Calculated maximum atomic spin moment and volume per atom of crystals that contain iodine

For a first look at crystals that contain iodine, the table shows the maximum atomic spin moment and volume per atom of 8 of them, as calculated with rev-vdW-DF2 in VASP.

```
crystal           max. spin moment of an atom (μB)  volume per atom (Å³)
FeI2 (CdI2 type)                               3.4                 30.40
Cr2BiIBr2 (Pmm2)                               3.4                 27.27
CoI2O8 (R-3)                                   0.1                 14.41
CrFeI4 (Cm)                                    3.6                 30.96
FeI3 (P6_3/mcm)                                1.0                 31.26
MnI2 (CdI2 type)                               4.3                 32.89
VI2Cl2 (Cmmm)                                  1.1                 28.17
TiMnI6 (R3)                                    4.2                 34.77
```

As a general tendency, the maximum atomic spin moment is larger where the volume per atom is larger. The trend is not followed by FeI3 and Cr2BiIBr2. The volume per atom of FeI3 is larger (31.26 Å³, against 27.27 Å³ for Cr2BiIBr2), while the maximum atomic spin moment of FeI3, at 1.0 μB, is smaller than the 3.4 μB of Cr2BiIBr2. CrFeI4 and FeI3 are close in volume per atom, 30.96 Å³ against 31.26 Å³, yet they differ clearly in maximum atomic spin moment, 3.6 μB against 1.0 μB. The largest volume per atom belongs to TiMnI6 (34.77 Å³), and the smallest to CoI2O8 (14.41 Å³).